For 14 crystals that contain oxygen, the density and volume per atom were calculated with PBE+SOC in the unnamed code and collected in the table below. The mean atomic mass was worked out from the formula and was not part of the computed results.

```
crystal         structure  mean atomic mass (u)  density (g/cm³)  volume per atom (Å³)
SnO           zinc blende                    67              5.5                20.517
Cd3HgO4             Pm-3m                    75              9.0                13.902
Re2SnO4            I4/mmm                    79              8.8                14.996
KTaO3    cubic perovskite                    54              6.8                13.023
GdO           zinc blende                    87              7.4                19.518
CuCrO2               R-3m                    37              5.5                11.207
BaZrO3               Pmm2                    55              6.1                15.107
SrO             rock salt                    52              4.9                17.526
MnO2            CdI2 type                    29              3.5                13.558
CuCrO2                R3m                    37              5.5                11.207
ZrO2                   Pm                    41              5.9                11.544
SrTiO3   cubic perovskite                    37              5.0                12.199
ZrO2             P4_2/nmc                    41              5.9                11.545
NiO             rock salt                    37              6.5                 9.601
```

Where the density was higher, the mean atomic mass was mostly higher too. An example that did not follow was NiO against SnO. The density was 6.5 g/cm³ for NiO and 5.5 g/cm³ for SnO, yet the mean atomic mass of NiO (37 u) was lower than that of SnO (67 u). Compared with NiO, SnO has heavier atoms yet a lower density. Each atom of SnO occupies 20.517 Å³ on average, against 9.601 Å³ in NiO, and this difference accounts for the result. Likewise, CuCrO2 (R-3m) had a higher density than SrO, 5.5 g/cm³ compared with 4.9 g/cm³. Its mean atomic mass, at 37 u, was nevertheless lower than the 52 u recorded for SrO. SrO is the less dense of the two although its atoms are heavier. The reason is that they take up more room, with a volume per atom of 17.526 Å³ against 11.207 Å³ for CuCrO2 (R-3m). At the two ends of the range of density stood Cd3HgO4 with 9.0 g/cm³ and MnO2 with 3.5 g/cm³.